The table below lists the volume per atom, formation energy and Fermi velocity of 10 crystals of three elements, all calculated with LDA in VASP 6.6.1.

```
crystal	volume per atom (Å³)	formation energy (eV/atom)	mean Fermi velocity (×10⁵ m/s)
ZrWSi2 (Pmmm)	15.53	-0.22	5.428
FeCoNi (Imm2)	10.16	0.03	2.059
MgSiN2 (P-6m2)	12.60	0.19	2.126
MnCrAl2 (Heusler)	12.48	-0.04	3.203
ScTa2Fe (P4/mmm)	16.14	0.03	2.822
CuPbO2 (P4/mmm)	13.03	-0.99	4.664
ZrTiC (R3m)	14.43	-0.65	3.368
Co2AgMo (P4/mmm)	12.44	0.36	2.336
CdSiN2 (R-3m)	14.65	0.26	2.558
SiSnAs2 (P3m1)	24.97	0.17	5.658
```

The largest volume per atom belongs to SiSnAs2 (24.97 Å³). The smallest volume per atom belongs to FeCoNi (10.16 Å³). As a rule of thumb for this table, the volume per atom is larger in crystals whose Fermi velocity is higher.

CuPbO2 and ScTa2Fe go against this. Although CuPbO2 has the higher Fermi velocity of the two, 4.664 ×10⁵ m/s against 2.822 ×10⁵ m/s, its volume per atom is smaller, 13.03 Å³ against 16.14 Å³. The mean volume per atom is 16.94 Å³ for the 4 crystals that contain silicon and 13.11 Å³ for those that do not.